**Band gap and effective electron mass for a set of crystals that contain arsenic**

Here are 14 crystals that contain arsenic with their band gap and effective electron mass, all calculated with r2SCAN in GPAW.

```
crystal,structure,band gap (eV),electron mass (mₑ)
Ga5InAs6,P3m1,0.47,0.039
Al2GaIn3As6,Pm,0.73,0.063
Al5Ga2In3As10,Pm,1.05,0.090
ZnSiSbAs,I2_12_12_1,0.71,0.095
Al3GaSb2As2,Cmm2,0.79,0.141
Al4SbAs3,P3m1,1.09,0.174
MgSiSbAs,I2_12_12_1,1.03,0.195
Al4Sb3As,I-42m,1.43,0.248
BaCdAsF,P4/nmm,1.32,0.255
Ca4As2Se,P-6m2,0.38,0.260
MgSiAs2O8,Amm2,2.96,0.417
Sr3AlAs3,Cmce,1.32,0.548
Ca2AsI,P3m1,2.28,0.761
ScAlAs2,P3m1,1.87,0.791
```

Ga5InAs6 has the smallest effective electron mass, 0.039 mₑ, and ScAlAs2 the largest, 0.791 mₑ. As a rule, though not a strict one, a crystal with a larger effective electron mass also has a larger band gap.

Against this tendency, Ca4As2Se has a larger effective electron mass than Al5Ga2In3As10 (0.260 mₑ against 0.090 mₑ) and yet a smaller band gap (0.38 eV against 1.05 eV). The crystals that contain gallium (4 of them) have a mean effective electron mass of 0.083 mₑ, the others one of 0.374 mₑ.